Point defects in crystals that contain chlorine: maximum atomic spin moment and gap between filled and empty levels

The table lists the maximum atomic spin moment and gap between filled and empty levels of 6 point defects in crystals that contain chlorine, which we calculate with RPBE in SIESTA. We take the crystal structures as relaxed with PBEsol and do not relax them again.

| crystal | crystal structure | defect | max. spin moment of an atom (μB) | gap between filled and empty levels (eV) |
|---|---|---|---|---|
| PbCl2 | – | 7.14% Te, sheet | 0.6 | 0.000 |
| Cs3Rb3IBr2Cl3 | Cmm2 | Cs vacancy (next to 2 Br, 4 Cl, 4 Cs, 2 I and 2 Rb), cell of 35 atoms | 0.2 | 0.000 |
| K2BrCl | R-3m | Br vacancy, cell of 27 atoms | 0.1 | 0.022 |
| Cs4IClF2 | P4/m | Se-doped, cell of 32 atoms | 0.8 | 0.133 |
| CdHClO | P6_3mc | H vacancy, cell of 31 atoms | 0.9 | 0.464 |
| LuYCl6 | – | Te-doped, sheet, cell of 32 atoms | 0.9 | 0.785 |

A larger gap between filled and empty levels tends to go with a larger maximum atomic spin moment in this set. An exception is the Br vacancy in K2BrCl, whose gap between filled and empty levels of 0.022 eV is larger than that of PbCl2 with 7.14% Te (0.000 eV), while its maximum atomic spin moment, 0.1 μB, is smaller than that of PbCl2 with 7.14% Te, 0.6 μB.